# Surface energy and work function for a set of films that contain niobium

I run PBEsol calculations in VASP 6.6.1 for 10 films that contain niobium, and the table shows the resulting surface energy and work function.

```
crystal          crystal structure    film  surface energy (J/m²)  work function (eV)
NbS2(100)                   rutile   9.0 Å                  0.597                 5.5
TiNbSi4(010)                P2_1/m   5.4 Å                  1.794                 4.6
NbWSi4(001)               I4_1/amd  12.0 Å                  2.432                 4.3
Nb2WMo2(110)                  C2/m  12.7 Å                  3.174                 4.2
TaNbB2(010)                   Amm2   6.5 Å                  4.314                 4.2
TaNbSe8(110)                  P422  16.7 Å                  0.181                 4.0
Nb2CrCN2(001)                 Immm   4.6 Å                  2.317                 3.8
HfTa2Nb2C5(010)               Imm2   9.0 Å                  1.744                 3.6
LiNbO2(11-20)             P6_3/mmc   4.3 Å                  2.395                 3.0
Zr3HfNbN5(010)                Imm2   9.0 Å                  1.600                 2.4
```

TaNbSe8(110) has the lowest surface energy, 0.181 J/m², and TaNbB2(010) the highest, 4.314 J/m². Between the surface energy and the work function, this table shows no clear relation. NbWSi4(001) has a work function of 4.3 eV and LiNbO2(11-20) one of 3.0 eV, although their surface energy is almost the same (2.432 J/m² and 2.395 J/m²).